Results for crystals of space group Cmm2 that contain carbon: volume per atom and formation energy

The following 12 crystals of space group Cmm2 that contain carbon are shown with volume per atom and formation energy. The calculations used PET-MAD-S 1.6 and were run in UPET 0.3.1.

| crystal | volume per atom (Å³) | formation energy (eV/atom) |
|---|---|---|
| Zn3Cd3C2S2 | 17.54 | 0.205 |
| Hf3Ge2PbC2 | 21.43 | 0.067 |
| Ta2Si2Ge3C | 16.56 | 0.266 |
| Zr3Ge2PbC2 | 21.89 | -0.008 |
| Zn3Cd3Te2C2 | 20.02 | 0.355 |
| Zn3Cd3Se2C2 | 18.60 | 0.249 |
| Si3Ge2PbC2 | 17.01 | 0.461 |
| Zr2GeSn2C3 | 18.94 | 0.339 |
| TaSi3Ge2C2 | 15.66 | 0.275 |
| Si2Ge3Pb2C | 22.80 | 0.414 |
| HfSi3Ge2C2 | 16.04 | 0.139 |
| Ge2Sn3C3 | 18.50 | 0.749 |

No clear link between formation energy and volume per atom appears in these data. The table can be split by whether the crystals contain lead. The 4 that do have a mean volume per atom of 20.78 Å³. The others have a mean of 17.73 Å³.